### Static permittivity and Poisson's ratio of crystals that contain nitrogen: calculated values

The static permittivity and Poisson's ratio of 7 crystals that contain nitrogen were obtained from PBEsol calculations performed with VASP and are collected in the table.

```
crystal,static relative permittivity,Poisson's ratio
RbN3 (R-3m),4.5,0.387
Al5GaN6 (R3),8.9,0.255
GaAlN2 (P-4m2),9.3,0.259
ScAl2InN4 (I-4),10.8,0.316
HfSi4GeN8 (F-43m),14.2,0.271
YScAlInN4 (Cm),45.7,0.242
NaTaN2 (R-3m),393.3,0.213
```

Among the crystals listed, the Poisson's ratio is highest for RbN3, at 0.387, and lowest for NaTaN2, at 0.213. A tendency is observed for the Poisson's ratio to be lower where the static permittivity is higher. ScAl2InN4 goes against this: its static permittivity is higher than that of Al5GaN6 (10.8 against 8.9), yet its Poisson's ratio is higher (0.316 against 0.255).